Crystals of space group C2/m: mean nearest-neighbour distance and density of states near the Fermi level

The 17 crystals of space group C2/m in the table come with their mean nearest-neighbour distance and density of states near the Fermi level. These are PBE results from VASP.

| crystal | mean nearest-neighbour distance (Å) | DOS within 0.2 eV of the Fermi level (states/eV per atom) |
|---|---|---|
| HfTi2WC4 | 2.18 | 0.30 |
| Mg2FeB6 | 1.95 | 0.31 |
| ZrTa4C5 | 2.23 | 0.29 |
| CrWB8 | 1.84 | 0.12 |
| In2Ni3Bi2 | 2.71 | 0.54 |
| Nb2WMo2 | 2.74 | 0.54 |
| HfWMo2N4 | 2.20 | 0.37 |
| Ca6GaAu | 3.12 | 1.00 |
| PdPt | 2.77 | 1.98 |
| AlSn | 2.82 | 0.54 |
| Ti3Te4 | 2.76 | 0.93 |
| Hg2PdPt | 2.83 | 0.41 |
| CaLa5 | 3.70 | 1.67 |
| MgAu2SnSe4 | 2.68 | 0.36 |
| Pt3Te2Se4 | 2.57 | 0.28 |
| Al3Pt | 2.59 | 0.33 |
| Ca6InAu | 3.16 | 1.02 |

On the whole, the density of states near the Fermi level is higher in crystals whose mean nearest-neighbour distance is larger. Ca6GaAu breaks the pattern when set beside PdPt. Its mean nearest-neighbour distance is larger (3.12 Å against 2.77 Å). Its density of states near the Fermi level, however, is lower (1.00 states/eV per atom against 1.98 states/eV per atom).

PdPt and AlSn have nearly the same mean nearest-neighbour distance, 2.77 Å and 2.82 Å. Their density of states near the Fermi level differs clearly: 1.98 states/eV per atom against 0.54 states/eV per atom. The density of states near the Fermi level ranges from 0.12 states/eV per atom for CrWB8 to 1.98 states/eV per atom for PdPt. Calculations of this kind do not show whether all of these crystals can be made. Some of them exist only on paper.